# Density of states near the Fermi level and defect formation energy in tin vacancies in crystals that contain tin

None of the numbers in this table were measured. They are the density of states near the Fermi level and defect formation energy of 10 tin vacancies in crystals that contain tin, computed with PBEsol in the unnamed code.

<table>
<tr><th>crystal</th><th>crystal structure</th><th>defect</th><th>DOS within 0.4 eV of the Fermi level (states/eV per atom)</th><th>defect formation energy (eV)</th></tr>
<tr><td>Si2GeSn</td><td>P-6m2</td><td>Sn vacancy, cell of 31 atoms</td><td>0.2</td><td>1.49</td></tr>
<tr><td>AuSn</td><td>Cmcm</td><td>Sn vacancy, −1.5% biaxial strain in the (11-20) plane, cell of 31 atoms</td><td>0.4</td><td>1.34</td></tr>
<tr><td>La5Sn3</td><td>P6_3/mcm</td><td>Sn vacancy, cell of 31 atoms</td><td>1.2</td><td>0.99</td></tr>
<tr><td>Ti2ZnSn</td><td>Pmmm</td><td>Sn vacancy, cell of 31 atoms</td><td>0.9</td><td>2.28</td></tr>
<tr><td>Si4Ge3Sn4C5</td><td>Pm</td><td>Sn vacancy (site 1 of 4), cell of 31 atoms</td><td>0.2</td><td>2.68</td></tr>
<tr><td>Si9GeSn4</td><td>R3m</td><td>Sn vacancy (site 2 of 4), cell of 41 atoms</td><td>0.2</td><td>-0.30</td></tr>
<tr><td>SiSn</td><td>Ama2</td><td>Sn vacancy (next to 2 Si and 2 Sn), cell of 47 atoms</td><td>0.4</td><td>0.46</td></tr>
<tr><td>Ag4SnBi</td><td>F-43m</td><td>Sn vacancy, cell of 23 atoms</td><td>0.3</td><td>0.84</td></tr>
<tr><td>Ti2SnC</td><td>P6_3/mmc</td><td>Sn vacancy, +1.6% biaxial strain in the (0001) plane, cell of 31 atoms</td><td>0.5</td><td>2.15</td></tr>
<tr><td>InNi3Sn2</td><td>P6/mmm</td><td>Sn vacancy, cell of 35 atoms</td><td>0.5</td><td>2.31</td></tr>
</table>

The highest defect formation energy belongs to the Sn vacancy in Si4Ge3Sn4C5 (2.68 eV), while the Sn vacancy in Si9GeSn4 has the lowest (-0.30 eV). There is no evident pattern connecting the density of states near the Fermi level with the defect formation energy among these crystals. Each defect here is neutral, and its energy is defined with respect to the pure elements, with which atoms are exchanged.